## Crystals that contain oxygen: shear modulus and mean nearest-neighbour distance

This page lists the shear modulus and mean nearest-neighbour distance of 8 crystals that contain oxygen. I calculated all values with PBEsol in VASP.

```
crystal     structure  shear modulus (GPa)  mean nearest-neighbour distance (Å)
TiO2           P6_222                 13.2                                1.808
KNa3O2          Pn-3m                 14.1                                2.512
Mg2Zn3CdO6         Cm                 36.0                                1.984
HfTi2SnO8          P2                 49.0                                1.946
Sr3LiAsO6        R-3c                 59.7                                2.072
MgFe3O4         Pm-3m                 66.9                                2.122
KScO2            R-3m                 67.5                                2.281
LuTaO4             Pc                 69.9                                1.958
```

The highest shear modulus in the table belongs to LuTaO4 (69.9 GPa), the lowest to TiO2 (13.2 GPa). Mean nearest-neighbour distance does not follow shear modulus in any obvious way in these data.